**Lattice parameter c, maximum zone-centre phonon frequency without LO shift and lattice parameter b for a set of crystals of space group I2_12_12_1**

For 8 crystals of space group I2_12_12_1, the lattice parameter c, maximum zone-centre phonon frequency without LO shift and lattice parameter b were calculated with PET-OMat-S using UPET 0.3.1 and are given below.

| crystal | c (Å) | max. phonon at Γ, no LO shift (cm⁻¹) | b (Å) |
|---|---|---|---|
| InCuTeS | 11.907 | 259 | 5.93 |
| MgSnBiP | 12.881 | 323 | 6.42 |
| MgPbAsP | 12.302 | 323 | 6.16 |
| MgSnAsP | 11.855 | 322 | 6.08 |
| MgSnSbP | 12.424 | 309 | 6.34 |
| GeSn2C | 10.782 | 505 | 5.76 |
| AlAgTeS | 11.228 | 394 | 6.30 |
| GeSn2Pb | 13.090 | 191 | 6.54 |

A general tendency is observed for the lattice parameter c to fall as the maximum zone-centre phonon frequency without LO shift rises. One departure is seen for MgSnBiP, whose maximum zone-centre phonon frequency without LO shift of 323 cm⁻¹ is higher than the 259 cm⁻¹ of InCuTeS, while its lattice parameter c of 12.881 Å is larger than the 11.907 Å of InCuTeS. With 505 cm⁻¹, the maximum zone-centre phonon frequency without LO shift of GeSn2C is the highest in the table. That of GeSn2Pb, 191 cm⁻¹, is the lowest. Along the series MgSnAsP 322 cm⁻¹, MgSnSbP 309 cm⁻¹, MgSnBiP 323 cm⁻¹, where only one element changes down a group, the maximum zone-centre phonon frequency without LO shift rises at some steps and falls at others.